# Calculated work function and density of states near the Fermi level of films with (100) faces that contain silicon

For 8 films with (100) faces that contain silicon, the work function and density of states near the Fermi level were calculated with LDA, using GPAW 26.7.0, and the results are collected in the following table. The crystal structures had been relaxed with PBEsol before these calculations were made.

| crystal | crystal structure | film | work function (eV) | DOS within 0.2 eV of the Fermi level (states/eV per atom) |
|---|---|---|---|---|
| Pt4Si2GeSn(100) | – | 7 Å, Sn at the surface | 4.9 | 0.4 |
| Zr2SiGe(100) | Pmn2_1 | 11.5 Å | 3.8 | 0.5 |
| ZrTiSi2(100) | Pmn2_1 | 5.5 Å | 4.1 | 0.6 |
| WMoSi4(100) | Cmmm | 6.8 Å | 4.5 | 0.6 |
| TiPdSi2(100) | Pmn2_1 | 3.9 Å | 4.7 | 0.7 |
| Ba2Ca3Si5(100) | – | 11 Å, Ba at the surface | 2.9 | 0.7 |
| TiVSi2(100) | – | 7 Å, V at the surface | 4.4 | 0.9 |
| ZrCo2Si2(100) | I4/mmm | 3.7 Å | 4.8 | 0.9 |

When the work function is compared with the density of states near the Fermi level, no consistent pattern is found for these crystals. Of the crystals listed, Pt4Si2GeSn(100) has the largest work function (4.9 eV), while Ba2Ca3Si5(100) has the smallest work function (2.9 eV).